The table below lists the minimum direct gap, Young's modulus and elastic constant C12 of 9 crystals of space group R32, as calculated with r2SCAN in the unnamed code.

| crystal | minimum direct gap (eV) | Young's modulus (GPa) | C12 (GPa) |
|---|---|---|---|
| GaInO3 | 2.535 | 215 | 176 |
| ScGaO3 | 4.661 | 236 | 167 |
| ScAlO3 | 5.089 | 287 | 166 |
| ZnSnO3 | 1.973 | 165 | 159 |
| ScInO3 | 3.773 | 199 | 158 |
| YGaO3 | 4.041 | 181 | 154 |
| YInO3 | 3.441 | 169 | 140 |
| GaInS3 | 1.111 | 80 | 81 |
| In4Se3S3 | 0.265 | 62 | 68 |

Taken as a whole, the data suggest that a larger minimum direct gap is usually accompanied by a higher Young's modulus. One departure from this pattern concerns YGaO3 and GaInO3. The minimum direct gap of YGaO3 is larger (4.041 eV against 2.535 eV), while its Young's modulus is lower (181 GPa against 215 GPa). Separating the 3 crystals that contain scandium from the others gives mean minimum direct gap values of 4.508 eV and 2.228 eV respectively.